The 7 crystals of space group P2/m in the table below were treated with PBE+D3(BJ) in the unnamed code, and their calculated bulk modulus, mean nearest-neighbour distance, shear modulus and minimum direct gap are listed.

\begin{tabular}{lrrrr}
\hline
crystal & bulk modulus (GPa) & mean nearest-neighbour distance (Å) & shear modulus (GPa) & minimum direct gap (eV) \\
\hline
TaAsBr8 & 15.8 & 2.52 & 9 & 0.6 \\
GaCuCl4 & 22.4 & 2.40 & 6 & 0.7 \\
ScSbTe3 & 34.2 & 2.91 & 22 & 0.5 \\
CaCdCl4 & 18.0 & 2.68 & 9 & 3.8 \\
TiPtS4 & 44.6 & 2.41 & 29 & 0.4 \\
CaCdI4 & 15.3 & 3.04 & 8 & 2.4 \\
Bi4Te3S3 & 34.9 & 2.86 & 21 & 0.2 \\
\hline
\end{tabular}

Of the crystals considered, CaCdCl4 has the largest minimum direct gap, at 3.8 eV, whereas Bi4Te3S3, at 0.2 eV, has the smallest. A higher bulk modulus is, on the whole, accompanied by a smaller minimum direct gap. This tendency is not without exceptions. GaCuCl4 has a higher bulk modulus than TaAsBr8 (22.4 GPa against 15.8 GPa), yet its minimum direct gap is larger (0.7 eV against 0.6 eV).